# Shear modulus, elastic constant C33 and elastic constant C12 of crystals of space group R3m that contain sulfur

The table covers 11 crystals of space group R3m that contain sulfur. Its columns give the shear modulus, elastic constant C33 and elastic constant C12, computed with PET-OMat-S in UPET 0.3.1.

| crystal | shear modulus (GPa) | C33 (GPa) | C12 (GPa) |
|---|---|---|---|
| KLaTeS | 17.6 | 43.3 | 18.7 |
| CdPb4Te4S | 5.4 | 52.6 | 39.1 |
| NaBiSeS | 22.3 | 55.6 | 23.1 |
| Sn4Te3S5 | 16.2 | 55.8 | 28.0 |
| ZrSeS | 23.9 | 77.7 | 23.6 |
| ZnHg3Se3S | 16.8 | 79.0 | 35.0 |
| Mg2Zn5Te6S | 17.4 | 80.9 | 28.8 |
| Mg3ZnSe3S | 18.8 | 83.7 | 38.1 |
| Be4CdTeS4 | 28.9 | 109.4 | 54.1 |
| MgZn3CdS5 | 25.7 | 115.0 | 45.3 |
| Be3CdSeS3 | 39.6 | 180.7 | 35.5 |

The highest shear modulus belongs to Be3CdSeS3, with 39.6 GPa. The lowest shear modulus belongs to CdPb4Te4S, with 5.4 GPa. Here elastic constant C33 and shear modulus mostly rise together. A higher elastic constant C33 usually comes with a higher shear modulus. Sn4Te3S5 is an exception. Its elastic constant C33 is higher than that of KLaTeS (55.8 GPa against 43.3 GPa). Yet its shear modulus is lower: 16.2 GPa against 17.6 GPa. Likewise, compare ZnHg3Se3S with NaBiSeS. With 79.0 GPa, ZnHg3Se3S has the higher elastic constant C33, while NaBiSeS has 55.6 GPa. Still, the shear modulus of ZnHg3Se3S is lower: 16.8 GPa, whereas NaBiSeS has 22.3 GPa.